### Calculated surface energy and work function of films with (100) faces that contain phosphorus

In the following table I have gathered the surface energy and work function of 17 films with (100) faces that contain phosphorus, which were obtained from PBEsol calculations carried out in GPAW.

| crystal | crystal structure | film | surface energy (J/m²) | work function (eV) |
|---|---|---|---|---|
| TaAsP(100) | C2/m | 11.9 Å | 1.819 | 4.716 |
| In3AsP2(100) | I4/mmm | 7.8 Å | 0.646 | 4.808 |
| YCuAsP(100) | P4/nmm | 7.6 Å | 1.398 | 4.083 |
| In2BAsP2(100) | I-4m2 | 7.6 Å | 0.473 | 4.591 |
| Fe3NiP2(100) | Pmn2_1 | 7.0 Å | 2.388 | 4.801 |
| SrPd2P2(100) | I4/mmm | 8.4 Å | 0.997 | 3.798 |
| Mo2AsP(100) | Pmn2_1 | 9.8 Å | 2.031 | 4.428 |
| BaNiAgP2(100) | I-4m2 | 4.1 Å | 0.676 | 4.395 |
| Nb2AsP(100) | Imm2 | 6.7 Å | 2.646 | 4.647 |
| MoP2(100) | C2/m | 7.4 Å | 1.744 | 4.709 |
| TaP2(100) | C2/m | 15.4 Å | 2.663 | 3.859 |
| AlBP2(100) | C2/m | 11.7 Å | 0.786 | 5.314 |
| Nb2MnCrP2(100) | Pmn2_1 | 3.5 Å | 2.691 | 4.242 |
| AlIn4As3P2(100) | C2 | 4.7 Å | 0.941 | 4.298 |
| CaGeBP(100) | P4/nmm | 10.0 Å | 0.749 | 3.749 |
| RuP2(100) | Pnnm | 12.8 Å | 2.748 | 4.984 |
| CaCoNiP2(100) | I-4m2 | 3.8 Å | 1.386 | 3.947 |

There is no clear link between the work function and the surface energy in the data collected here. The crystals In3AsP2(100) and Fe3NiP2(100) show that a similar work function does not mean a similar surface energy, since their work function values are 4.808 eV and 4.801 eV but their surface energy values are 0.646 J/m² and 2.388 J/m². Of all the crystals in the table, AlBP2(100) has the largest work function at 5.314 eV, while CaGeBP(100) has the smallest work function at 3.749 eV.